For 14 crystals that contain aluminium, we calculated the density, density of states near the Fermi level, volume per atom and formation energy with PBE, using SIESTA 5.4.2, and the results are collected in the table below.

| crystal | density (g/cm³) | DOS within 0.2 eV of the Fermi level (states/eV per atom) | volume per atom (Å³) | formation energy (eV/atom) |
|---|---|---|---|---|
| AlB3Sb2N2 (P3m1) | 4.99 | 0.2 | 13.757 | 0.239 |
| AlSn3 (P-6m2) | 6.11 | 0.5 | 26.023 | 0.158 |
| Al3Ag (P4/mmm) | 4.68 | 0.4 | 16.738 | −0.015 |
| Al7Ni (P-6m2) | 3.31 | 0.4 | 15.501 | −0.090 |
| LiAl3 (Cu3Au type) | 2.23 | 0.3 | 16.355 | −0.101 |
| AlNiCuAg (F-43m) | 7.78 | 0.4 | 13.716 | −0.125 |
| LiAl (Fd-3m) | 1.75 | 0.2 | 16.139 | −0.192 |
| TiAl3CoW (Amm2) | 7.04 | 0.7 | 14.602 | −0.224 |
| AlCuAgPt (F-43m) | 10.79 | 0.3 | 15.134 | −0.317 |
| Al3NiRu3 (Cm) | 7.82 | 0.7 | 13.432 | −0.434 |
| Al4Ni3Ag (Cmmm) | 6.14 | 0.3 | 13.256 | −0.474 |
| Al3Co2Ni (P-3m1) | 5.99 | 0.5 | 11.897 | −0.594 |
| SrAl2SnO6 (P4/mmm) | 5.50 | 0.3 | 10.756 | −2.331 |
| La2AlBiO6 (P4/mmm) | 6.87 | 0.3 | 14.736 | −2.337 |

- Among these crystals, AlSn3 has the largest volume per atom at 26.023 Å³, while SrAl2SnO6 has the smallest at 10.756 Å³.
- In general, the formation energy is higher where the volume per atom is larger, although the trend is not strict.
- An exception is LiAl: its volume per atom is larger than that of AlB3Sb2N2 (16.139 Å³ against 13.757 Å³), yet its formation energy is lower (−0.192 eV/atom against 0.239 eV/atom).
- Another case that runs against the trend involves La2AlBiO6 and Al3NiRu3. Although the volume per atom of La2AlBiO6 is larger (14.736 Å³ versus 13.432 Å³), its formation energy (−2.337 eV/atom) is lower than that of Al3NiRu3 (−0.434 eV/atom).
- With an almost equal volume per atom, 14.602 Å³ for TiAl3CoW and 14.736 Å³ for La2AlBiO6, the two crystals still differ clearly in their formation energy: −0.224 eV/atom against −2.337 eV/atom.